Effective hole mass and formation energy of crystals of space group I4mm

We calculated the effective hole mass and formation energy of 7 crystals of space group I4mm with PBE. The calculations were run in VASP. The results are in the table.

\begin{tabular}{lrr}
\hline
crystal & hole mass (mₑ) & formation energy (eV/atom) \\
\hline
Sr2CaTi2O7 & 1.36 & -3.107 \\
Sr4H4Br3Cl & 0.81 & -1.467 \\
SrLi2TaNbO7 & 1.65 & -2.773 \\
LaYCdO4 & 1.18 & -2.380 \\
SnPb4SeS4 & 0.23 & -0.512 \\
CaLaAlO4 & 1.40 & -3.198 \\
CaYScO4 & 1.38 & -3.200 \\
\hline
\end{tabular}

The formation energy and the effective hole mass tend to move in opposite directions. A crystal with a higher formation energy usually has a smaller effective hole mass. SrLi2TaNbO7 does not fit the trend when compared with CaYScO4. It has the higher formation energy of the two (-2.773 eV/atom and -3.200 eV/atom). However, its effective hole mass is larger (1.65 mₑ and 1.38 mₑ). 3 crystals in the table contain calcium. Their mean formation energy is -3.168 eV/atom. The other crystals have a mean formation energy of -1.783 eV/atom. The formation energy is highest for SnPb4SeS4, at -0.512 eV/atom. It is lowest for CaYScO4, at -3.200 eV/atom.